**Computed minimum direct gap and volume per atom for a set of crystals of two elements**

Calculations with rev-vdW-DF2 in VASP give the minimum direct gap and volume per atom of the 11 crystals of two elements listed below.

```
crystal	structure	minimum direct gap (eV)	volume per atom (Å³)
BeCl2	CdI2 type	6.243	17.23
HfO2	P4_2/nmc	4.697	10.99
Sb2O3	P2_1/c	2.464	17.31
InBr3	P2_1/c	2.192	34.05
Na2Te	antifluorite	2.025	31.90
GaN	zinc blende	1.636	11.58
SnC	wurtzite	0.811	16.24
ZnO	wurtzite	0.748	12.14
Si2O3	Cmcm	0.740	10.78
Te2C	Pbcn	0.719	33.27
NbS3	P-1	0.523	19.00
```

Of all entries, InBr3 shows the largest volume per atom and Si2O3 the smallest volume per atom. For these crystals, the volume per atom and the minimum direct gap appear unrelated. Among the 4 crystals that contain oxygen, the mean volume per atom is 12.80 Å³. The other crystals give a mean of 23.32 Å³.